For 11 crystals of space group P4/mmm that contain cobalt, the density of states near the Fermi level, density, formation energy and mean nearest-neighbour distance given below were calculated with PBE using CP2K 2026.2.

| crystal | DOS within 0.2 eV of the Fermi level (states/eV per atom) | density (g/cm³) | formation energy (eV/atom) | mean nearest-neighbour distance (Å) |
|---|---|---|---|---|
| ZrCoSi2 | 0.649 | 5.963 | -0.348 | 2.720 |
| TaCoRu2 | 1.152 | 13.149 | -0.192 | 2.700 |
| AlCo2Ag | 1.124 | 7.881 | 0.103 | 2.621 |
| LuGa5Co | 0.300 | 8.116 | -0.423 | 2.608 |
| Co2AgMo | 1.335 | 9.993 | 0.512 | 2.606 |
| TiNbCo2 | 0.763 | 7.898 | -0.234 | 2.556 |
| Al3Co | 0.447 | 4.096 | -0.227 | 2.547 |
| TaCo6W | 0.948 | 12.678 | -0.110 | 2.530 |
| NbAlCo2 | 0.755 | 7.640 | -0.295 | 2.526 |
| TiCo6Mo | 0.936 | 9.020 | -0.118 | 2.520 |
| CoNiSi2 | 0.580 | 6.558 | -0.281 | 2.419 |

Crystals with a higher density of states near the Fermi level generally have a higher formation energy. Although the density of states near the Fermi level of NbAlCo2 is higher than that of Al3Co (0.755 states/eV per atom against 0.447 states/eV per atom), its formation energy is lower (-0.295 eV/atom against -0.227 eV/atom). Among these crystals the density of states near the Fermi level is highest for Co2AgMo (1.335 states/eV per atom) and lowest for LuGa5Co (0.300 states/eV per atom).